### Formation energy, lattice parameter b and lattice parameter a of crystals of space group Immm that contain carbon

Calculated with PET-OMat-S in UPET: formation energy, lattice parameter b and lattice parameter a of 20 crystals of space group Immm that contain carbon.

```json
[
  {"crystal": "Ti5CN4", "formation energy (eV/atom)": -1.6172, "b (Å)": 4.27, "a (Å)": 3.020},
  {"crystal": "Ti3CN2", "formation energy (eV/atom)": -1.5099, "b (Å)": 4.27, "a (Å)": 3.028},
  {"crystal": "HfV2C3", "formation energy (eV/atom)": -0.5436, "b (Å)": 4.37, "a (Å)": 3.062},
  {"crystal": "Ti2TaC3", "formation energy (eV/atom)": -0.8625, "b (Å)": 4.39, "a (Å)": 3.106},
  {"crystal": "TiNb2C3", "formation energy (eV/atom)": -0.6690, "b (Å)": 4.45, "a (Å)": 3.148},
  {"crystal": "Nb3CN2", "formation energy (eV/atom)": -0.8315, "b (Å)": 4.43, "a (Å)": 3.150},
  {"crystal": "TaNb2CN2", "formation energy (eV/atom)": -0.8402, "b (Å)": 4.44, "a (Å)": 3.155},
  {"crystal": "ZrTi2C3", "formation energy (eV/atom)": -0.8199, "b (Å)": 4.49, "a (Å)": 3.163},
  {"crystal": "Ta3Nb2C5", "formation energy (eV/atom)": -0.5948, "b (Å)": 4.49, "a (Å)": 3.173},
  {"crystal": "HfTa2C3", "formation energy (eV/atom)": -0.7948, "b (Å)": 4.53, "a (Å)": 3.200},
  {"crystal": "ZrTa2C3", "formation energy (eV/atom)": -0.7679, "b (Å)": 4.55, "a (Å)": 3.211},
  {"crystal": "Hf3CN2", "formation energy (eV/atom)": -1.5921, "b (Å)": 4.57, "a (Å)": 3.237},
  {"crystal": "Zr2NbCN2", "formation energy (eV/atom)": -1.3224, "b (Å)": 4.52, "a (Å)": 3.250},
  {"crystal": "Zr2TiC3", "formation energy (eV/atom)": -0.8401, "b (Å)": 4.61, "a (Å)": 3.252},
  {"crystal": "Zr2HfCN2", "formation energy (eV/atom)": -1.5741, "b (Å)": 4.61, "a (Å)": 3.264},
  {"crystal": "Zr3CN2", "formation energy (eV/atom)": -1.5601, "b (Å)": 4.63, "a (Å)": 3.280},
  {"crystal": "ZrHf2C3", "formation energy (eV/atom)": -0.9738, "b (Å)": 4.67, "a (Å)": 3.300},
  {"crystal": "Sc3RuC4", "formation energy (eV/atom)": -0.5092, "b (Å)": 4.46, "a (Å)": 3.374},
  {"crystal": "Sc3CoC4", "formation energy (eV/atom)": -0.5103, "b (Å)": 4.33, "a (Å)": 3.433},
  {"crystal": "LiC", "formation energy (eV/atom)": -0.0633, "b (Å)": 4.84, "a (Å)": 3.626}
]
```

As a rule, where the lattice parameter a is larger, the lattice parameter b is larger too. Against the trend, Sc3CoC4 has a larger lattice parameter a than HfTa2C3, 3.433 Å against 3.200 Å, and a lattice parameter b that is smaller, 4.33 Å against 4.53 Å. Also against the tendency: Sc3RuC4 has a larger lattice parameter a than Hf3CN2 (3.374 Å and 3.237 Å), while its lattice parameter b is smaller (4.46 Å and 4.57 Å). Of all entries, LiC shows the largest lattice parameter a (3.626 Å) and Ti5CN4 the smallest (3.020 Å). Split the table into the 6 crystals that contain titanium and the rest. The mean lattice parameter a is 3.119 Å in the first group and 3.265 Å in the second. Only one element changes in the series Ti3CN2 3.028 Å, Zr3CN2 3.280 Å, Hf3CN2 3.237 Å. The lattice parameter a does not move in one direction down the group. These results say nothing about whether each crystal can be made. A few exist only on paper.